## A table of crystals that contain fluorine with their mean nearest-neighbour distance and band gap

For this exercise, the mean nearest-neighbour distance and band gap of 13 crystals that contain fluorine were calculated with PBEsol, using SIESTA, and collected in the table below.

```
crystal       structure  mean nearest-neighbour distance (Å)  band gap (eV)
LiHF2              R-3m                               1.3664           8.02
KHF2             I4/mcm                               1.5474           7.10
NaLi2F3          I4/mmm                               2.0114           7.35
K2NiF6            Fm-3m                               2.0259           1.53
MgZnNF            P-6m2                               2.0324           0.00
InF3               R-3c                               2.1033           3.79
Mg2CuAuF6         Fm-3m                               2.1184           0.00
K2SnF6            Fm-3m                               2.2141           5.10
CaHF       half-Heusler                               2.3354           4.55
SrHgF3              R3c                               2.4215           0.00
SrF2           fluorite                               2.5048           6.83
SrClF            P4/nmm                               2.6702           6.15
RbF           rock salt                               2.8082           5.60
```

In this set, the mean nearest-neighbour distance ranged from 1.3664 Å for LiHF2 to 2.8082 Å for RbF. Comparing the columns for mean nearest-neighbour distance and band gap revealed no clear tendency in either direction. For NaLi2F3 and K2NiF6, the mean nearest-neighbour distance hardly differed (2.0114 Å against 2.0259 Å), yet the band gap was 7.35 eV for the first and 1.53 eV for the second.